## Crystals of two elements: volume per atom and band gap

This entry collects volume per atom and band gap of 8 crystals of two elements. We calculated everything with PBE+D3(BJ), using the unnamed plane-wave code.

| crystal | volume per atom (Å³) | band gap (eV) |
|---|---|---|
| FeCo (CsCl type) | 11.21 | 0.00 |
| TiB6 (P6/mmm) | 9.05 | 0.00 |
| Al2O3 (Pmm2) | 9.62 | 3.80 |
| BeS (zinc blende) | 13.96 | 3.06 |
| CrO2 (P6_3/mmc) | 9.79 | 0.17 |
| KGe2 (Cmmm) | 28.25 | 0.00 |
| TiB4 (P6/mmm) | 7.84 | 0.00 |
| PtAs2 (Pa-3) | 17.92 | 0.26 |

Knowing the volume per atom here doesn't tell you much about the band gap. Al2O3 and CrO2 sit side by side in volume per atom, at 9.62 Å³ and 9.79 Å³, but come apart in band gap, at 3.80 eV and 0.17 eV.